Point defects in crystals that contain fluorine and their distance to the site's neighbours and gap between filled and empty levels

Here you find calculated distance to the site's neighbours and gap between filled and empty levels for 6 point defects in crystals that contain fluorine. The method is PBEsol, and the program is Quantum ESPRESSO.

```
crystal  crystal structure                                                              defect  mean distance to neighbours (Å)  gap between filled and empty levels (eV)
LiNbF6                 R-3                                          Ta-doped, cell of 32 atoms                            1.909                                      5.46
MgF2                P3_121                                                             5.56% O                            1.959                                      0.72
TlPF6                 R-3m  Pb-doped, −1% biaxial strain in the (0001) plane, cell of 32 atoms                            3.127                                      0.38
Li2CrF6           P4_2/mnm                                          Fe-doped, cell of 36 atoms                            1.870                                      0.00
CaHF          half-Heusler                                          La-doped, cell of 24 atoms                            2.414                                      0.00
BaLiF3    cubic perovskite                                          Zn-doped, cell of 40 atoms                            2.021                                      0.00
```

Plot distance to the site's neighbours against gap between filled and empty levels for these crystals. The points show no clear pattern.